This table contains density of states near the Fermi level and mean nearest-neighbour distance of 8 films that contain molybdenum, computed at the r2SCAN level with VASP.

| crystal | crystal structure | film | DOS within 0.2 eV of the Fermi level (states/eV per atom) | mean nearest-neighbour distance (Å) |
|---|---|---|---|---|
| MoB2(11-20) | P6/mmm | 7.5 Å | 0.639 | 1.940 |
| Ti2VMoN2(100) | Imm2 | 8.0 Å | 0.810 | 1.979 |
| WMoC2(11-20) | P-6m2 | 4.3 Å | 0.614 | 2.077 |
| Mo2SiC(100) | Pmn2_1 | 7.5 Å | 0.692 | 2.123 |
| Ni2MoSi3(11-20) | R3m | 3.7 Å | 0.566 | 2.258 |
| W2MoSi4Ge2(010) | C2/m | 6.9 Å | 0.659 | 2.537 |
| WMo(110) | CsCl type | 8.9 Å | 0.769 | 2.670 |
| W5Mo(100) | C2/m | 14.2 Å | 0.661 | 2.684 |

The mean nearest-neighbour distance and the density of states near the Fermi level do not appear to be related in any clear way here. The largest mean nearest-neighbour distance in the table is found for W5Mo(100) (2.684 Å), the smallest for MoB2(11-20) (1.940 Å).